Listed below are 11 crystals of three elements together with their volume per atom and formation energy, each obtained from a MACE-MPA-0 calculation in MACE 0.3.16.

| crystal | volume per atom (Å³) | formation energy (eV/atom) |
|---|---|---|
| TaRhO4 (I4_1md) | 11.611 | -2.10 |
| ZnGeO3 (C2/c) | 12.461 | -1.71 |
| MnZn4Ni3 (P4/mmm) | 12.442 | -0.18 |
| LaTiO3 (P3m1) | 13.573 | -3.05 |
| TaInSe4 (Cmmm) | 26.448 | -0.46 |
| In4Ni3Sn (P4mm) | 18.780 | -0.06 |
| ZrTaN2 (P-3m1) | 11.624 | -1.17 |
| PtRhRu2 (P3m1) | 14.347 | 0.04 |
| TaPdGe (P4/nmm) | 16.611 | -0.31 |
| ZrTaSi2 (R-3m) | 17.931 | -0.44 |
| La3Sb5O12 (I-43m) | 18.174 | -2.38 |

In terms of formation energy, PtRhRu2 (0.04 eV/atom) and LaTiO3 (-3.05 eV/atom) mark the two ends of the range. There is no evident trend linking the volume per atom to the formation energy across these entries. Among the crystals that contain oxygen, 4 in all, the mean formation energy comes to -2.31 eV/atom, whereas the other entries give a mean of -0.37 eV/atom.